Table of formation energy and volume per atom for crystals of the Cu3Au type

10 crystals of the Cu3Au type with their formation energy and volume per atom, calculated with r2SCAN+rVV10 in VASP 6.6.1.

```
crystal  formation energy (eV/atom)  volume per atom (Å³)
Al3Pb                        0.3678                  20.4
AgPt3                        0.0028                  15.5
Ni3Sn                       -0.1668                  12.5
YNi3                        -0.1709                  13.9
MnNi3                       -0.2127                  11.1
MnPd3                       -0.3717                  14.7
YPb3                        -0.4035                  28.3
YAl3                        -0.4519                  19.0
MnPt3                       -0.5224                  14.9
TiPd3                       -0.6691                  14.7
```

Formation energy shows no clear dependence on volume per atom among these crystals. Crystals that contain nickel (3 of them) average 12.5 Å³ in volume per atom, against 18.2 Å³ for the others.